### Calculated defect formation energy, outward shift of the neighbours and maximum shift of a host atom for point defects in crystals that contain nitrogen

Below you find the defect formation energy, outward shift of the neighbours and maximum shift of a host atom of 14 point defects in crystals that contain nitrogen. None of these values were measured. They were calculated with PBEsol in VASP 6.6.1.

| crystal | crystal structure | defect | defect formation energy (eV) | mean outward shift of neighbours (Å) | max. shift of a host atom (Å) |
|---|---|---|---|---|---|
| Al3Ga2In3N8 | P3m1 | Al-on-Ga antisite (site 2 of 2), cell of 48 atoms | -1.70 | -0.046 | 0.05 |
| Mo2AlN | P6_3/mmc | Al-on-Mo antisite, cell of 32 atoms | -0.53 | 0.023 | 0.05 |
| ZrNbCN | P4/mmm | C vacancy, +3.6% biaxial strain in the (001) plane, cell of 31 atoms | 0.01 | 0.133 | 0.19 |
| TaNb3N4 | Pmm2 | Ta-on-Nb antisite (site 1 of 3), cell of 32 atoms | 0.03 | -0.009 | 0.01 |
| Sc2InBiN4 | P4/mmm | Bi vacancy, cell of 31 atoms | 0.07 | 0.050 | 0.11 |
| GaInAsN | P3m1 | Ga vacancy (site 1 of 3), cell of 35 atoms | 2.90 | 0.159 | 0.55 |
| Hf2CN | P4/mmm | Hf vacancy (next to 2 C and 4 N), cell of 31 atoms | 4.93 | 0.100 | 0.10 |
| Hf4CN3 | R-3m | Hf vacancy (next to 3 C and 3 N), cell of 31 atoms | 5.34 | 0.086 | 0.11 |
| AlGaInN3 | Imm2 | In vacancy, cell of 29 atoms | 5.81 | 0.085 | 0.12 |
| GaInN2 | P3m1 | Ga vacancy (site 1 of 2), +1.5% biaxial strain in the (0001) plane, cell of 31 atoms | 6.96 | 0.269 | 0.29 |
| BN | wurtzite | B vacancy, +1.5% biaxial strain in the (0001) plane, cell of 35 atoms | 7.99 | 0.165 | 0.17 |
| Al4Ga3InN8 | Pm | Al vacancy (site 1 of 4), cell of 31 atoms | 9.01 | 0.237 | 0.31 |
| Al2GaN3 | P3m1 | Al vacancy (site 2 of 2), cell of 23 atoms | 9.11 | 0.227 | 0.23 |
| YScAl2N4 | R-3m | Sc vacancy, cell of 31 atoms | 9.40 | 0.087 | 0.10 |

Now compare the maximum shift of a host atom with the outward shift of the neighbours. Crystals with a larger maximum shift of a host atom mostly have a larger outward shift of the neighbours as well. This is a tendency, not a strict rule. Not every crystal follows this trend. Compare the In vacancy in AlGaInN3 with the Hf vacancy in Hf2CN. The In vacancy in AlGaInN3 has the larger maximum shift of a host atom of the two, 0.12 Å against 0.10 Å. Yet its outward shift of the neighbours is smaller, 0.085 Å against 0.100 Å. The outward shift of the neighbours is largest for the Ga vacancy in GaInN2. Its value is 0.269 Å. The outward shift of the neighbours is smallest for the Al-on-Ga antisite in Al3Ga2In3N8. Its value is -0.046 Å.

We treat only neutral defects. The defect energies are given for exchange of atoms with the pure elements.